Calculated mean nearest-neighbour distance and Fermi velocity of crystals of space group P-3m1

Calculations with PBEsol in SIESTA supplied the mean nearest-neighbour distance and Fermi velocity of the 11 crystals of space group P-3m1 shown in the table.

```
crystal  mean nearest-neighbour distance (Å)  mean Fermi velocity (×10⁵ m/s)
CdAuSn2                                 2.82                           8.600
AuPdSn2                                 2.76                           9.466
AuRhSn2                                 2.71                           8.106
GeSn                                    2.63                           4.450
NiAgSn2                                 2.63                           7.789
LiTiS2                                  2.47                           3.907
AlNi                                    2.41                           3.733
NbMoN2                                  2.18                           6.103
RuMoN2                                  2.15                           3.854
TiWN2                                   2.14                           4.297
TiMoN2                                  2.13                           3.729
```

CdAuSn2 shows the largest mean nearest-neighbour distance in the table (2.82 Å), while TiMoN2 shows the smallest mean nearest-neighbour distance (2.13 Å). On the whole, the Fermi velocity increases with the mean nearest-neighbour distance, though the trend admits exceptions. Take AlNi and TiWN2. The mean nearest-neighbour distance of AlNi is larger, 2.41 Å against 2.14 Å, but its Fermi velocity, 3.733 ×10⁵ m/s, is lower than that of TiWN2, 4.297 ×10⁵ m/s.